We calculated the density of states near the Fermi level, mean nearest-neighbour distance and formation energy of 12 crystals of space group P-62m. The method was r2SCAN. The calculations ran in the unnamed code.

```
crystal    DOS within 0.2 eV of the Fermi level (states/eV per atom)  mean nearest-neighbour distance (Å)  formation energy (eV/atom)
ThCdIr                                                         0.713                                 2.89                       −0.67
ScAgSn                                                         0.189                                 2.84                       −0.50
Ti5V                                                           1.372                                 2.80                        0.08
Ti3In3Ir2                                                      0.333                                 2.75                       −0.62
ScIrSb                                                         0.487                                 2.74                       −0.84
Zn5Au                                                          0.154                                 2.70                       −0.12
ScPdSi                                                         0.528                                 2.61                       −1.02
ScCuGe                                                         0.152                                 2.60                       −0.72
Al2Ir                                                          0.219                                 2.57                       −0.83
HfOsSi                                                         0.406                                 2.57                       −0.89
Mo6Si2Ge                                                       0.523                                 2.56                       −0.14
Al2Ni                                                          0.356                                 2.49                       −0.45
```

For these crystals, knowing the density of states near the Fermi level does not help to guess the mean nearest-neighbour distance. Ti5V has the highest density of states near the Fermi level, with 1.372 states/eV per atom. ScCuGe has the lowest, with 0.152 states/eV per atom.